### Table of Debye temperature and shear modulus, crystals of space group Pnma

Here are Debye temperature and shear modulus of 15 crystals of space group Pnma. Every number comes from an r2SCAN calculation in the unnamed plane-wave code.

| crystal | elastic Debye temperature (K) | shear modulus (GPa) |
|---|---|---|
| TlAgS | 136 | 10.8 |
| TlAgTe | 128 | 11.6 |
| BaZrTe3 | 185 | 19.5 |
| BaZrSe3 | 237 | 26.2 |
| BaZrS3 | 301 | 30.6 |
| GaIr | 239 | 44.5 |
| NaMgF3 | 574 | 46.9 |
| PdGe | 314 | 52.0 |
| IrGe | 297 | 69.6 |
| Y2O3 | 507 | 74.6 |
| Sc2O3 | 655 | 81.5 |
| GdScO3 | 522 | 88.5 |
| YScO3 | 613 | 89.5 |
| NiSi | 564 | 91.1 |
| Al2Ru | 539 | 94.6 |

- Crystals with a higher shear modulus tend to have a higher Debye temperature as well, though not without exceptions.
- Compare Al2Ru with Sc2O3: shear modulus 94.6 GPa against 81.5 GPa, so Al2Ru has the higher shear modulus. Its Debye temperature, 539 K, is still lower than the 655 K of Sc2O3.
- The substitution series BaZrS3 301 K, BaZrSe3 237 K, BaZrTe3 185 K shows Debye temperature falling with every step down the group.
- Mean Debye temperature: 597 K for the 3 crystals that contain scandium, 335 K for the remaining ones.
- Of all entries, Sc2O3 has the highest Debye temperature, at 655 K. TlAgTe has the lowest, at 128 K.